Computed band gap and electron affinity for a set of films with (110) faces

The table lists the band gap and electron affinity of 12 films with (110) faces, calculated with LDA in CP2K 2026.2. The structures used here are those obtained by relaxation with PBEsol.

<table>
<tr><th>crystal</th><th>crystal structure</th><th>film</th><th>band gap (eV)</th><th>electron affinity (eV)</th></tr>
<tr><td>SnSiO4(110)</td><td>C222_1</td><td>15.3 Å</td><td>2.5</td><td>6.3</td></tr>
<tr><td>MgSiP2(110)</td><td>I-42d</td><td>16.2 Å</td><td>1.1</td><td>4.5</td></tr>
<tr><td>GaN(110)</td><td>zinc blende</td><td>11.1 Å</td><td>1.5</td><td>4.6</td></tr>
<tr><td>InAs(110)</td><td>zinc blende</td><td>6.5 Å</td><td>0.3</td><td>4.7</td></tr>
<tr><td>CsBrF(110)</td><td>I4/mmm</td><td>12.1 Å</td><td>2.5</td><td>3.4</td></tr>
<tr><td>Al7As5P2(110)</td><td>–</td><td>14 Å, P at the surface</td><td>0.8</td><td>4.7</td></tr>
<tr><td>Cs2InAgF6(110)</td><td>Fm-3m</td><td>9.6 Å</td><td>1.9</td><td>4.4</td></tr>
<tr><td>Si(110)</td><td>Ia-3</td><td>7.0 Å, H-capped</td><td>1.1</td><td>3.6</td></tr>
<tr><td>Pb3SeS2(110)</td><td>I4/mmm</td><td>6.0 Å</td><td>1.3</td><td>3.4</td></tr>
<tr><td>Sc3AlInN5(110)</td><td>I4mm</td><td>6.7 Å</td><td>1.0</td><td>3.3</td></tr>
<tr><td>Al2O3(110)</td><td>C2/m</td><td>5.7 Å</td><td>3.9</td><td>3.7</td></tr>
<tr><td>YAl2N3(110)</td><td>Cmc2_1</td><td>15.0 Å</td><td>2.2</td><td>1.9</td></tr>
</table>

Knowing the band gap of a crystal in this table says little about its electron affinity.